### Tabulated formation energy and volume per atom for crystals that contain sulfur

Here we turn to 16 crystals that contain sulfur. Their formation energy and volume per atom, as listed in the table, come from calculations with LDA performed in CP2K.

| crystal | structure | formation energy (eV/atom) | volume per atom (Å³) |
|---|---|---|---|
| Na2Mg2CS | P4mm | -0.119 | 17.6 |
| Bi2Sb2Te2SeS3 | Cm | -0.234 | 26.6 |
| Hg3SeS2 | I-4m2 | -0.247 | 25.9 |
| InSb3Se3S3 | R3m | -0.340 | 23.8 |
| CuS2 | Pa-3 | -0.351 | 15.2 |
| ZnHg5SeS5 | P2 | -0.365 | 24.1 |
| MnNiSeS | Pmc2_1 | -0.389 | 16.5 |
| Co2Sb2PS | Pm | -0.396 | 16.1 |
| Sn3SeS2 | P2/m | -0.441 | 24.0 |
| GaTlS2 | P3m1 | -0.453 | 23.0 |
| Al4Te2SeS | Pm | -0.587 | 26.3 |
| CdS | rock salt | -0.595 | 19.5 |
| InTlS2 | P6_3/mmc | -0.647 | 22.8 |
| YInMoSnS8 | I-4m2 | -0.685 | 24.1 |
| MgZnGeS4 | Imma | -0.723 | 19.0 |
| CrMoS4 | P-6m2 | -1.008 | 16.0 |

In this set, knowing the volume per atom of a crystal says little about its formation energy. The crystals Co2Sb2PS and CrMoS4 have nearly the same volume per atom (16.1 Å³ and 16.0 Å³), yet they differ clearly in formation energy, with -0.396 eV/atom and -1.008 eV/atom. The highest formation energy in the table, -0.119 eV/atom, belongs to Na2Mg2CS, whereas CrMoS4 has the lowest, -1.008 eV/atom.